## Table of birefringence, mean nearest-neighbour distance and refractive index for crystals that contain oxygen

The table lists the birefringence, mean nearest-neighbour distance and refractive index of 6 crystals that contain oxygen, calculated with PBEsol in Quantum ESPRESSO.

```
crystal                   birefringence, extraordinary less ordinary index  mean nearest-neighbour distance (Å)  long-wavelength refractive index
ZrTiPb2O6 (P4mm)                                                    -0.082                               2.0350                             2.545
KNbO3 (cubic perovskite)                                             0.000                               2.1568                             2.539
AlTlO2 (Fd-3m)                                                       0.000                               2.1292                             2.327
SiO2 (P3_221)                                                        0.010                               1.6207                             1.580
ScPO4 (I4_1/amd)                                                     0.140                               1.6469                             1.958
InH3O3 (P6_3/m)                                                      0.188                               1.1666                             1.805
```

The mean nearest-neighbour distance ranges from 1.1666 Å for InH3O3 to 2.1568 Å for KNbO3. Where the refractive index is higher, the mean nearest-neighbour distance is usually larger too. ZrTiPb2O6 has a higher refractive index than KNbO3 (2.545 against 2.539), yet its mean nearest-neighbour distance is smaller, at 2.0350 Å against 2.1568 Å.